## Results for crystals that contain bismuth: effective electron mass, maximum zone-centre phonon frequency without LO shift and minimum optical phonon frequency

This page gives calculated effective electron mass, maximum zone-centre phonon frequency without LO shift and minimum optical phonon frequency for 10 crystals that contain bismuth. The calculations were done in SIESTA at the PBEsol level. Unlike the other columns, the mean atomic mass needs no calculation beyond the formula.

```
crystal,structure,electron mass (mₑ),mean atomic mass (u),"max. phonon at Γ, no LO shift (cm⁻¹)",min. optical phonon at Γ (cm⁻¹)
Li3BiO4,I-42m,0.46,36.7,572,179.96
Bi2SeCl2O,P-4m2,0.29,97.3,254,-82.20
LiBiO3,R3c,0.52,52.8,573,143.86
BiPS4,I-4,0.56,61.4,526,42.49
GaBiO3,P6_3/mmc,0.30,65.3,687,57.50
NaBiSe2,R-3m,0.16,97.5,173,84.47
LaBi2ClO4,P4/mmm,0.24,82.0,502,51.72
CaLiBi,half-Heusler,0.15,85.3,254,169.05
Sc3BiO6,R3,1.18,44.0,647,126.22
LaAl2BiO6,R32,0.30,49.8,753,-59.06
```

- On the whole, the effective electron mass and the mean atomic mass move in opposite directions: a larger effective electron mass tends to come with a lower mean atomic mass.
- The trend breaks for BiPS4 and Li3BiO4. BiPS4 has an effective electron mass of 0.56 mₑ and Li3BiO4 one of 0.46 mₑ, yet the mean atomic mass is 61.4 u for BiPS4 and 36.7 u for Li3BiO4, so higher for BiPS4.
- Of all crystals in the table, Sc3BiO6 has the largest effective electron mass (1.18 mₑ) and CaLiBi the smallest effective electron mass (0.15 mₑ).

If you see a negative frequency in the phonon table, that is an imaginary mode, and it means the structure is not stable in the form given here.